This section reports the densities of 7 crystals of three elements. The values were calculated with VASP, using r2SCAN. The mean atomic mass listed for each crystal is fixed by its formula rather than computed.

```
crystal,structure,density (g/cm³),mean atomic mass (u)
VBO4,I-4,2.46,20.96
YAl2Si2,P-3m1,3.31,39.81
SrGeO3,P6_3mc,5.25,41.65
Sn3PbS4,R-3m,5.77,86.45
Cd4Se3S,P4/mmm,6.65,89.83
HfTiSe4,P-4m2,6.65,90.37
Si3Sn4Pb9,P3m1,7.08,151.49
```

The lowest density was calculated for VBO4, 2.46 g/cm³, whereas Si3Sn4Pb9 reaches the highest density in the set, 7.08 g/cm³. When the crystals are compared in pairs, the one with the higher mean atomic mass usually also has the higher density.